Below, 11 crystals of three elements are listed together with their mean nearest-neighbour distance, band gap and density. All values were obtained from calculations with r2SCAN+D3(BJ) in VASP.

```
crystal           mean nearest-neighbour distance (Å)  band gap (eV)  density (g/cm³)
Ni2PtSe6 (R-3)                                  2.401           0.00            7.736
Ga5Sb3As2 (R3m)                                 2.531           0.00            5.510
ZnCdO2 (P3m1)                                   2.014           0.40            6.269
Ge3Se2S4 (P-1)                                  2.421           0.60            4.483
AlB7As8 (Fmm2)                                  1.975           0.67            3.780
W4Se5O3 (Cm)                                    2.240           0.71            9.371
WMo3S8 (Imm2)                                   2.400           1.01            5.633
W2Se3S (P3m1)                                   2.490           1.05            8.874
InBN2 (P-4m2)                                   1.779           1.15            6.414
AlInAs2 (Pmn2_1)                                2.483           1.22            4.822
P8Se11O (P1)                                    2.190           2.04            3.850
```

The mean nearest-neighbour distance shows no clear dependence on the band gap among these crystals.